The substitution energy, distance to the site's neighbours and maximum gap near the Fermi level of 7 antimony-doped crystals that contain oxygen were calculated with VASP at the PBE level and are collected in the table.

| crystal | crystal structure | defect | substitution energy (eV) | mean distance to neighbours (Å) | max. gap near the Fermi level (eV) |
|---|---|---|---|---|---|
| MgZnCdO3 | Imm2 | Sb-doped, cell of 30 atoms | 1.08 | 2.16 | 1.09 |
| MgSn2O3 | P2_1/m | Sb-doped, cell of 24 atoms | 3.51 | 2.12 | 1.17 |
| LaCuSO | P4/nmm | Sb-doped, cell of 32 atoms | 2.16 | 2.58 | 1.38 |
| SnSiO4 | C222_1 | Sb-doped, cell of 24 atoms | 1.31 | 2.00 | 1.38 |
| MgZn2O3 | Cmc2_1 | Sb-doped, cell of 24 atoms | 5.21 | 2.22 | 1.40 |
| SiGeN2O | P2_1 | Sb-doped, cell of 30 atoms | 3.03 | 2.07 | 1.46 |
| ZrHfTi2O8 | Imm2 | Sb-doped, cell of 36 atoms | 5.69 | 2.09 | 1.81 |

Of these crystals, Sb-doped ZrHfTi2O8 has the largest maximum gap near the Fermi level, at 1.81 eV, whilst Sb-doped MgZnCdO3 has the smallest maximum gap near the Fermi level, at 1.09 eV. The substitution energy generally follows the maximum gap near the Fermi level: where one is larger, the other is usually higher. Not every pair fits. Sb-doped LaCuSO has a maximum gap near the Fermi level of 1.38 eV and Sb-doped MgSn2O3 one of 1.17 eV, yet the substitution energy of Sb-doped LaCuSO (2.16 eV) is lower than that of Sb-doped MgSn2O3 (3.51 eV).